Computed gap between filled and empty levels and defect formation energy of point defects in crystals that contain selenium

Here we look at 10 point defects in crystals that contain selenium. For each one the table gives gap between filled and empty levels and defect formation energy, calculated with PBE using VASP.

```
crystal      crystal structure                                                                                defect  gap between filled and empty levels (eV)  defect formation energy (eV)
Hg6TeSe2S3                P3m1                                            Hg vacancy (site 5 of 6), cell of 35 atoms                                      0.00                         2.063
Cd4Hg2Se3S3               P3m1                            Se-on-S antisite (next to 1 Cd and 3 Hg), cell of 36 atoms                                      0.03                        -0.104
Sc4Te3Se3                    –                                     Se vacancy (6-fold site), sheet, cell of 19 atoms                                      0.27                         3.917
Sn4Te2SeS                 P2/m                  S vacancy, −1.5% biaxial strain in the (001) plane, cell of 31 atoms                                      0.00                         1.835
Zn4TeSe2S                 P3m1                                                     Se interstitial, cell of 33 atoms                                      0.54                         1.931
Bi2Sb2Te5Se                 Cm                                  Bi vacancy (next to 2 Se and 4 Te), cell of 29 atoms                                      0.00                         1.935
MgZn2SeS2                 P3m1                                                     Mg interstitial, cell of 25 atoms                                      0.29                         1.996
Sn4Se3S5                   R3m                                                    S-on-Se antisite, cell of 24 atoms                                      0.67                        -0.046
Zn3SeS2                     Cm  S vacancy (site 1 of 2), +1.2% biaxial strain in the (11-20) plane, cell of 23 atoms                                      1.18                         3.609
ZnCdSeS                   P3m1                                                    Se-on-S antisite, cell of 36 atoms                                      0.61                        -0.002
```

Put the defect formation energy column next to the gap between filled and empty levels column and no pattern appears. In this set there is no clear link between them. Compare the Se interstitial in Zn4TeSe2S with the Bi vacancy in Bi2Sb2Te5Se. With a defect formation energy of 1.931 eV and 1.935 eV, the two are close. With a gap between filled and empty levels of 0.54 eV and 0.00 eV, they are not. The Se vacancy in Sc4Te3Se3 has the highest defect formation energy in the table, 3.917 eV. At the other end, the Se-on-S antisite in Cd4Hg2Se3S3 has the lowest defect formation energy, -0.104 eV. All defects here carry no charge, and their energies refer to atoms exchanged with the pure elements.